We look at 11 tin-doped crystals. The table gives their change in volume per atom and distance to the site's neighbours. The values were calculated in VASP 6.6.1 with r2SCAN.

```
crystal   crystal structure                      defect  change in volume (%)  mean distance to neighbours (Å)
NaBi2           cubic Laves  Sn-doped, cell of 24 atoms                -0.572                             3.23
SrYPb6                Fm-3m  Sn-doped, cell of 32 atoms                -0.315                             3.45
In7Pd3                Im-3m  Sn-doped, cell of 40 atoms                 0.074                             2.76
Al5As3P2                R3m  Sn-doped, cell of 30 atoms                 1.919                             2.60
AlInSbAs                 Pm  Sn-doped, cell of 32 atoms                 2.157                             2.79
AlGa3Sb4                R3m  Sn-doped, cell of 32 atoms                 2.329                             2.84
Al3Cu2                P-3m1  Sn-doped, cell of 30 atoms                 2.361                             2.61
CuAsN2                I-42d  Sn-doped, cell of 32 atoms                 2.380                             2.04
Al                      fcc  Sn-doped, cell of 27 atoms                 2.569                             2.90
TaVO5                  Pnma  Sn-doped, cell of 28 atoms                 2.660                             1.91
MgB4                   Pnma  Sn-doped, cell of 40 atoms                 6.492                             2.30
```

As a rule, the distance to the site's neighbours is smaller in the crystals whose change in volume per atom is larger. The rule is not strict. Not every pair follows the trend. Take Sn-doped Al and Sn-doped Al5As3P2, with a change in volume per atom of 2.569 % and 1.919 %. The distance to the site's neighbours values are 2.90 Å and 2.60 Å. So the distance to the site's neighbours of Sn-doped Al is larger, against the trend. Sn-doped MgB4 has the largest change in volume per atom in the table, 6.492 %. The smallest change in volume per atom belongs to Sn-doped NaBi2, with -0.572 %.